## Calculated bulk modulus, Young's modulus and Debye temperature for crystals of space group C2/m that contain aluminium

Here we look at 18 crystals of space group C2/m that contain aluminium. Their bulk modulus, Young's modulus and Debye temperature were calculated with MACE-MPA-0 in MACE and are given in the table.

```
crystal        bulk modulus (GPa)  Young's modulus (GPa)  elastic Debye temperature (K)
Zr2NbAl9                    124.0                  233.7                         614.09
AlInO3                      141.5                  168.9                         511.98
ScAlO3                      160.2                  207.9                         711.48
YAl5N6                      221.3                  343.8                         867.71
Al3InO6                     144.1                  204.4                         638.55
Al4Cu                        84.6                   53.8                         309.42
La4AlCuO8                   121.4                  133.3                         383.45
AlGa4N5                     212.6                  306.3                         671.45
ScHf3Al2Ga2                 101.4                  152.9                         331.88
LaLuSc2Al4O12               166.3                  211.3                         590.58
Hf4Al6CuAu                  144.5                  210.8                         387.94
Al6PtRu5                    214.8                  317.7                         526.76
AlGa2Au3O6                  138.6                  142.5                         341.50
ScAlIn2N4                   186.7                  265.6                         592.15
Ta2NbAl9                    161.2                  281.8                         569.73
La2AlFeO6                   162.0                  181.0                         479.60
Ti2NbAl9                    136.6                  232.1                         657.20
AlB5O                       186.3                  216.7                         903.95
```

The bulk modulus spans from 84.6 GPa for Al4Cu to 221.3 GPa for YAl5N6. Crystals with a higher Young's modulus mostly have a higher bulk modulus as well. Zr2NbAl9 and La2AlFeO6 go against this. Although Zr2NbAl9 has the higher Young's modulus of the two, 233.7 GPa against 181.0 GPa, its bulk modulus is lower, 124.0 GPa against 162.0 GPa. Averaged over the 3 crystals that contain nitrogen, the bulk modulus is 206.9 GPa. For the rest it is 145.8 GPa.